For 13 crystals of three elements, GPAW calculations at the SCAN level give the volume per atom and density of states near the Fermi level shown below.

```
crystal,volume per atom (Å³),DOS within 0.2 eV of the Fermi level (states/eV per atom)
BaNbO3 (cubic perovskite),13.74,0.25
Li2AlRh (F-43m),13.07,0.31
LiNiO2 (R-3m),8.38,0.50
InCu2Au (F-43m),15.34,0.26
Li2InRh (F-43m),15.17,0.33
GaInTe2 (R-3m),27.13,0.40
CeZnCu (Imm2),19.04,1.70
GaAuTe2 (R-3m),23.59,0.46
LiGa2Ni (Heusler),12.30,0.22
BaScO3 (cubic perovskite),14.56,1.07
Li2GaPd (F-43m),13.58,0.34
Si3Ge4Sn (P3m1),22.95,0.06
ZrCdCu2 (Heusler),15.79,0.32
```

Of all entries, CeZnCu has the highest density of states near the Fermi level (1.70 states/eV per atom) and Si3Ge4Sn the lowest (0.06 states/eV per atom). In this table, density of states near the Fermi level and volume per atom show no clear relation.